### Net spin moments per atom of crystals of space group P31c that contain oxygen

I ran r2SCAN calculations in VASP for 9 crystals of space group P31c that contain oxygen, and the table collects their net spin moments per atom. Before these calculations, the structures had been relaxed with PBE+U. The mean atomic mass column comes from the chemical formula alone.

```
crystal    mean atomic mass (u)  net moment per atom (μB)
VMn3Ag2O8                  40.0                     0.857
V3MnCu2O8                  33.1                     0.571
MnBi3O6                    77.8                     0.400
Li2MgV3O8                  22.8                     0.214
RbVCuO4                    37.7                     0.143
Li2V3NiO8                  25.2                     0.000
FeBi3O6                    77.9                     0.000
CsNiSiO4                   40.5                     0.000
RbFeSnO4                   46.3                     0.000
```

MnBi3O6 and FeBi3O6 have nearly the same mean atomic mass (77.8 u and 77.9 u), but clearly different net spin moments per atom (0.400 μB and 0.000 μB). I see no clear relation between mean atomic mass and net spin moment per atom in this table. Averaged over the 3 crystals that contain manganese, the net spin moment per atom is 0.609 μB, against 0.059 μB for the rest.